Here you find 7 sheets that contain oxygen, each with its net spin moment per atom and mean nearest-neighbour distance. These numbers come from PBE+D3(BJ) calculations run in VASP 6.6.1.

| crystal | form | net moment per atom (μB) | mean nearest-neighbour distance (Å) |
|---|---|---|---|
| Ca2FeClO3 | 2 layers | 0.60 | 2.1812 |
| VBrClO | single layer | 0.25 | 2.1346 |
| V2BrClO2 | 2 layers | 0.67 | 2.1082 |
| CoSO | 2 layers | 0.03 | 2.0250 |
| Mn2CrO6 | 2 layers | 0.89 | 1.9134 |
| CoO2 | parallel, O over Co | 0.33 | 1.8711 |
| V2CO2 | 3 layers | 0.15 | 1.8176 |

The largest mean nearest-neighbour distance in the table belongs to Ca2FeClO3, with 2.1812 Å, and the smallest to V2CO2, with 1.8176 Å. In this table, the net spin moment per atom and the mean nearest-neighbour distance show no clear relation.